**Calculation results for point defects in crystals that contain oxygen, maximum atomic spin moment and gap between filled and empty levels**

Below are 9 point defects in crystals that contain oxygen. For each, the maximum atomic spin moment and gap between filled and empty levels were calculated. The calculations used HSE06 in VASP 6.6.1. The geometries were not relaxed in these runs. They had been relaxed with r2SCAN before.

| crystal | crystal structure | defect | max. spin moment of an atom (μB) | gap between filled and empty levels (eV) |
|---|---|---|---|---|
| MgV2O6 | C2/m | Mg-on-V antisite, cell of 27 atoms | 0.4 | 3.4 |
| Ba2CdWO6 | Fm-3m | Ba vacancy, cell of 29 atoms | 0.5 | 0.6 |
| ZnAlGaO4 | Imma | Li-doped, cell of 28 atoms | 0.2 | 0.0 |
| Cu2O | Pn-3m | Bi-doped, cell of 24 atoms | 0.5 | 0.4 |
| WO3 | P6/mmm | 11.1% Pt | 0.6 | 0.0 |
| Mg2SiO4 | P-3m1 | In-doped, cell of 42 atoms | 0.3 | 0.7 |
| Ba2LaRuO6 | R-3 | F-doped, cell of 30 atoms | 2.2 | 0.3 |
| BeTeO4 | I-4 | Au-doped, cell of 30 atoms | 0.6 | 1.9 |
| CaO | rock salt | Si-doped, cell of 32 atoms | 0.5 | 0.0 |

Sorting by the gap between filled and empty levels does not sort the maximum atomic spin moment in any clear way.